The table below lists the work function and density of states near the Fermi level of 8 films with (010) faces that contain platinum, which I calculated with PBE in CP2K 2026.2. I took the geometries from a prior relaxation with PBEsol.

| crystal | crystal structure | film | work function (eV) | DOS within 0.2 eV of the Fermi level (states/eV per atom) |
|---|---|---|---|---|
| Sc2Pt3Si2(010) | – | 9 Å, Sc at the surface | 3.72 | 0.48 |
| ScTaPt2(010) | Amm2 | 8.7 Å | 3.88 | 0.45 |
| ScHfPt3Si2(010) | – | 9 Å, Hf at the surface | 4.25 | 0.38 |
| NiCu2Pt(010) | C2/m | 3.9 Å | 4.77 | 1.48 |
| Al2CoPt(010) | Pmc2_1 | 20.6 Å | 4.87 | 0.69 |
| PtSi(010) | Pnma | 7.2 Å | 4.90 | 0.36 |
| PtIrSi2(010) | P2_1/m | 7.1 Å | 4.94 | 0.45 |
| PtIr3(010) | Pmmn | 3.8 Å | 5.83 | 1.69 |

- For these crystals, knowing the density of states near the Fermi level says little about the work function.
- Separating the 3 crystals that contain scandium from the rest gives mean work functions of 3.95 eV and 5.06 eV, respectively.
- In this set, the work function is largest for PtIr3(010) and smallest for Sc2Pt3Si2(010).